Listed here are the volume per atom and density of 12 crystals that contain arsenic, each value calculated with MACE-MPA-0+D3(BJ) in MACE.

```
crystal,structure,volume per atom (Å³),density (g/cm³)
RuAs2,Pnnm,16.59,8.4
TaAsO4,Pnna,13.53,6.5
SnPbAsP,R3m,31.92,5.6
Ga2InAs3,P3m1,24.86,5.3
In5SbAs2P2,Imm2,28.56,5.3
Ga6As5P,P3m1,22.50,5.1
AlIn3As2P2,Pmm2,25.63,4.7
Al3Ga2InAs6,Cm,23.66,4.6
AgAsH4O4,P2/m,10.20,4.1
GaAl3As4,Pm,22.94,4.1
Al2GaAs2P,Imm2,21.90,3.8
Al2GaAsP2,Imm2,21.01,3.4
```

In this table the largest volume per atom belongs to SnPbAsP, with 31.92 Å³, and the smallest volume per atom to AgAsH4O4, with 10.20 Å³. I see no clear relation between the volume per atom and the density in this table. Mean atomic mass divided by volume per atom gives the density. In the units used here, u and Å³, the quotient times 1.6605 is the density in g/cm³. For the crystals that contain phosphorus, 6 in all, the volume per atom averages 25.25 Å³, while the others average 18.63 Å³.